## Table: density of states near the Fermi level, distance to the site's neighbours and change in volume per atom for point defects in crystals that contain tantalum

For 13 point defects in crystals that contain tantalum we calculated the density of states near the Fermi level, distance to the site's neighbours and change in volume per atom with r2SCAN in GPAW, and the results are in the table below.

```
crystal     crystal structure                      defect  DOS within 0.4 eV of the Fermi level (states/eV per atom)  mean distance to neighbours (Å)  change in volume (%)
TiTa2Nb3N6               P3m1                    16.7% Cl                                                      0.352                            2.679                18.556
TiTaNbC3                 P3m1                     16.7% P                                                      0.356                            2.574                 7.684
TaWMo2Si8                Pmmm                    12.5% In                                                      0.288                            2.782                 5.720
TaHg3              Cu3Au type                    16.7% Pb                                                      0.448                            3.085                 3.571
TiTaNbAl9                Fmm2                    11.1% In                                                      0.255                            2.870                 3.343
TaWN2                    Pmm2                       25% O                                                      0.487                            2.272                 2.132
TaSi2                  P6_222                    16.7% Hf                                                      0.251                            2.730                 1.679
Ta                        bcc                    6.25% Hf                                                      1.276                            2.922                 1.283
TaNbVC3                  P3m1  Mo-doped, cell of 24 atoms                                                      0.376                            2.184                 1.197
Ta5NbN6                 P-62m                     16.7% C                                                      0.121                            2.144                 1.055
Ti2TaAlC2              P6_3mc                      25% Nb                                                      0.315                            2.146                 0.128
TaWCN                    Pmm2                      25% Nb                                                      0.092                            2.242                 0.039
Ta2NbN3                 P-62c                       25% V                                                      0.144                            2.128                -2.767
```

On the whole, the distance to the site's neighbours and the change in volume per atom go up together: a larger distance to the site's neighbours tends to come with a larger change in volume per atom. Ta with 6.25% Hf and TiTaNbC3 with 16.7% P do not follow this. The distance to the site's neighbours of Ta with 6.25% Hf is larger (2.922 Å versus 2.574 Å), but its change in volume per atom of 1.283 % is smaller than the 7.684 % of TiTaNbC3 with 16.7% P. Of all crystals in the table, TiTa2Nb3N6 with 16.7% Cl has the largest change in volume per atom (18.556 %) and Ta2NbN3 with 25% V the smallest change in volume per atom (-2.767 %). Looking at the 4 crystals that contain titanium, their change in volume per atom averages 7.428 %. The other crystals average 1.545 %.